## Crystals that contain aluminium: maximum zone-centre phonon frequency without LO shift and volume per atom

Here are 7 crystals that contain aluminium, each with its maximum zone-centre phonon frequency without LO shift and volume per atom. The numbers come from calculations with PBE, run in CP2K.

| crystal | structure | max. phonon at Γ, no LO shift (cm⁻¹) | volume per atom (Å³) |
|---|---|---|---|
| AlIn | CsCl type | 150.0 | 22.6 |
| Al2Pb | antifluorite | 150.3 | 27.8 |
| Al3InSb4 | Amm2 | 315.0 | 31.8 |
| Al3W2 | Fmmm | 346.9 | 15.6 |
| AlCoCu | Pmmm | 410.9 | 14.3 |
| AlB2SbP2 | P3m1 | 691.5 | 17.1 |
| GaAlN2 | R3m | 692.3 | 11.3 |

Look down the table, and a pattern appears. A larger volume per atom generally goes with a lower maximum zone-centre phonon frequency without LO shift. The tendency does not hold for Al3InSb4 and AlIn. Of the two, Al3InSb4 has the larger volume per atom, at 31.8 Å³ compared with 22.6 Å³. But its maximum zone-centre phonon frequency without LO shift of 315.0 cm⁻¹ is higher than the 150.0 cm⁻¹ of AlIn. Of all the crystals here, Al3InSb4 has the largest volume per atom, at 31.8 Å³. GaAlN2 has the smallest, at 11.3 Å³.